This memo covers 15 antimony-doped crystals. Their maximum gap near the Fermi level and maximum atomic spin moment were calculated with VASP 6.6.1 using r2SCAN, and the results are tabulated below. Relaxed structures from PBEsol served as the starting point for these calculations.

```
crystal       crystal structure                                                              defect  max. gap near the Fermi level (eV)  max. spin moment of an atom (μB)
Mg2Cd4Te3Se3               P3m1                                          Sb-doped, cell of 36 atoms                                 1.1                             0.286
Sn3Se5S                       –                                   Sb-doped, sheet, cell of 27 atoms                                 0.3                             0.180
Si2GeN4                      Cc                                          Sb-doped, cell of 28 atoms                                 1.6                             0.198
Be3CdSe3S                   R3m                                          Sb-doped, cell of 32 atoms                                 1.7                             0.253
Si3Ge2SnN8                   Pm                                          Sb-doped, cell of 28 atoms                                 1.8                             0.169
Si3N4                     I-43d                                          Sb-doped, cell of 28 atoms                                 1.8                             0.193
Na2GeO3                  Cmc2_1                                          Sb-doped, cell of 36 atoms                                 2.0                             0.193
Y2Si2O7                    C2/m                                          Sb-doped, cell of 33 atoms                                 2.5                             0.230
ZrHfGe2O8                 I-4m2                                          Sb-doped, cell of 36 atoms                                 2.8                             0.195
NaS                    P6_3/mmc  Sb-doped, +1% biaxial strain in the (0001) plane, cell of 32 atoms                                 0.7                             0.264
Na3Ca2LiI2N2               Fmmm                                          Sb-doped, cell of 30 atoms                                 0.4                             0.189
TiSnO4                    F-43m                                          Sb-doped, cell of 24 atoms                                 2.5                             0.200
Li2CoCl4                   Cmmm                                          Sb-doped, cell of 28 atoms                                 1.0                             2.409
RbLiS                    P4/nmm                                          Sb-doped, cell of 24 atoms                                 2.3                             0.295
Ni2SiO4                  spinel                                          Sb-doped, cell of 28 atoms                                 0.4                             1.639
```

No clear trend links maximum atomic spin moment with maximum gap near the Fermi level across these crystals. Splitting the table, the 5 crystals that contain oxygen give a mean maximum gap near the Fermi level of 2.0 eV and the others 1.3 eV. For maximum gap near the Fermi level, the extremes are Sb-doped ZrHfGe2O8 at 2.8 eV and Sb-doped Sn3Se5S at 0.3 eV, the former being the largest and the latter the smallest in the table. Sb-doped Si2GeN4 and Sb-doped ZrHfGe2O8 are almost level on maximum atomic spin moment, at 0.198 μB and 0.195 μB, yet the maximum gap near the Fermi level is 1.6 eV for the one and 2.8 eV for the other.